Calculated elastic constant C11 and shear modulus for crystals that contain cerium

I used VASP with PBEsol to calculate the elastic constant C11 and shear modulus of the 14 crystals that contain cerium in this table.

| crystal | structure | C11 (GPa) | shear modulus (GPa) |
|---|---|---|---|
| CeIrAs | P6_3/mmc | 230 | 24.03 |
| Ce2ZrS6 | P-3m1 | 137 | 24.73 |
| CePdSn | half-Heusler | 159 | 34.83 |
| CeSn3 | Cu3Au type | 109 | 39.20 |
| LaCeO3 | P3m1 | 213 | 42.38 |
| Ce3InO | Pm-3m | 168 | 51.39 |
| CeS | rock salt | 272 | 55.20 |
| CeIr3B | Pm-3m | 387 | 60.33 |
| CeRh3B | Pm-3m | 342 | 62.32 |
| Ce2SnO6 | P-3m1 | 285 | 69.92 |
| CeO2 | fluorite | 358 | 80.76 |
| Ce2TiO6 | P-3m1 | 298 | 82.11 |
| CeO | rock salt | 370 | 87.67 |
| NaCeTi2O6 | Fm-3m | 370 | 105.50 |

As a rule in this table, a higher elastic constant C11 goes together with a higher shear modulus. I note CeIr3B against Ce2TiO6 as an exception: the elastic constant C11 is 387 GPa vs. 298 GPa, so the elastic constant C11 of CeIr3B is higher, while its shear modulus, 60.33 GPa, is lower than the 82.11 GPa I get for Ce2TiO6.

CeIrAs and CeSn3 also go against the trend: CeIrAs has the higher elastic constant C11 (230 GPa against 109 GPa), yet its shear modulus is lower, 24.03 GPa against 39.20 GPa for CeSn3. Mean elastic constant C11: 184 GPa for the 3 crystals that contain tin, 286 GPa for the others. I get the highest elastic constant C11 for CeIr3B, at 387 GPa, and the lowest elastic constant C11 for CeSn3, at 109 GPa.